## Ionisation energy, minimum direct gap and electron affinity of films that contain gallium

Values of ionisation energy, minimum direct gap and electron affinity were computed with revPBE+D3(BJ) in CP2K for 14 films that contain gallium. They are listed below. Before the calculations, the structures were relaxed using PBEsol.

```
crystal            crystal structure                     film  ionisation energy (eV)  minimum direct gap (eV)  electron affinity (eV)
La2AlGaO6(100)                  I4/m                   10.8 Å                     6.1                    3.435                    2.65
Ga2O3(100)                      C2/m                   11.9 Å                     7.0                    2.343                    4.67
GaAlP2(010)                   Pmc2_1                   13.3 Å                     5.4                    1.724                    3.68
GaN(10-10)                  wurtzite                   11.0 Å                     5.6                    1.704                    3.86
InGaZnO4(11-20)                  R3m                    8.3 Å                     6.0                    1.660                    4.44
Ga3InAs2P2(010)                   Cm                    8.0 Å                     5.0                    1.569                    3.77
Al2Ga2InAs5(100)               I-4m2                    4.1 Å                     5.0                    1.452                    3.52
Ga2Se3(010)                        –  12 Å, Se at the surface                     5.3                    1.447                    3.92
GaAlAs2(11-20)                   R3m                   12.1 Å                     5.1                    1.331                    4.09
Ga2InN3(100)                  Cmc2_1                   14.9 Å                     6.0                    1.276                    4.71
AlGaSbP(11-20)                   R3m                    8.2 Å                     5.0                    1.272                    4.03
AlGaBP3(010)                    Imm2                    7.2 Å                     5.0                    0.986                    4.70
AlGa2In2P5(11-20)                R3m                    6.0 Å                     5.3                    0.715                    4.74
GaIn3AsN3(11-20)                P3m1                    5.4 Å                     4.7                    0.552                    4.51
```

Of all crystals in the table, Ga2O3(100) has the highest ionisation energy, at 7.0 eV. GaIn3AsN3(11-20) has the lowest, at 4.7 eV. A higher ionisation energy usually goes together with a larger minimum direct gap in this table.

This does not hold for Ga2InN3(100) and Ga3InAs2P2(010): Ga2InN3(100) has the higher ionisation energy of the two, 6.0 eV compared with 5.0 eV, while its minimum direct gap of 1.276 eV is smaller than the 1.569 eV of Ga3InAs2P2(010). AlGa2In2P5(11-20) and Al2Ga2InAs5(100) also deviate from the trend: AlGa2In2P5(11-20) has the higher ionisation energy (5.3 eV against 5.0 eV), but its minimum direct gap is smaller (0.715 eV against 1.452 eV). The mean ionisation energy is 6.4 eV for the 3 crystals that contain oxygen and 5.2 eV for all other crystals in the table.